The table below lists the formation energy and band gap of 21 crystals that contain oxygen, as calculated with LDA in SIESTA 5.4.2.

| crystal | structure | formation energy (eV/atom) | band gap (eV) |
|---|---|---|---|
| HfIr2WO8 | Pmmm | -2.200 | 0.0 |
| Ca3Cu2Cl2O4 | I4/mmm | -2.400 | 0.0 |
| Zn3Cu2Cl2O4 | I4/mmm | -0.994 | 0.0 |
| Ca2TiRuO6 | Pmm2 | -2.930 | 0.0 |
| HfTi2VO8 | P2 | -3.476 | 0.0 |
| Ti2O3 | R-3c | -3.438 | 0.0 |
| InAuO | P4/mmm | -0.139 | 0.0 |
| ZrWO5 | Pm | -3.098 | 0.4 |
| Ba3MgO4 | Pm-3m | -2.660 | 0.5 |
| GaAg2BiO4 | P-3m1 | -1.112 | 0.7 |
| Nb2O5 | I4/mmm | -2.821 | 0.8 |
| ZrGeO4 | P-4m2 | -2.693 | 0.9 |
| ZrPbSeO2 | P4/mmm | -2.103 | 1.0 |
| Mg2Zn4Ga3InO12 | Pm | -2.166 | 1.1 |
| HfTi3O8 | C2/m | -3.727 | 1.9 |
| Sr4S3O | Pm-3m | -2.498 | 2.0 |
| Ba2CaMoO6 | Fm-3m | -3.222 | 2.0 |
| Sc2TaNbO8 | Immm | -3.537 | 2.1 |
| ScAgO2 | R-3m | -2.637 | 2.2 |
| Sr4SO3 | Pm-3m | -2.831 | 2.5 |
| BeGa2O4 | P2_1/m | -2.356 | 2.8 |

The highest formation energy in the table is found for InAuO, at -0.139 eV/atom, and the lowest formation energy for HfTi3O8, at -3.727 eV/atom. For the crystals listed here, the band gap cannot be predicted from the formation energy in any clear way. If the crystals that contain titanium are taken separately, 4 in number, their mean formation energy is found to be -3.393 eV/atom, compared with -2.322 eV/atom for the remainder.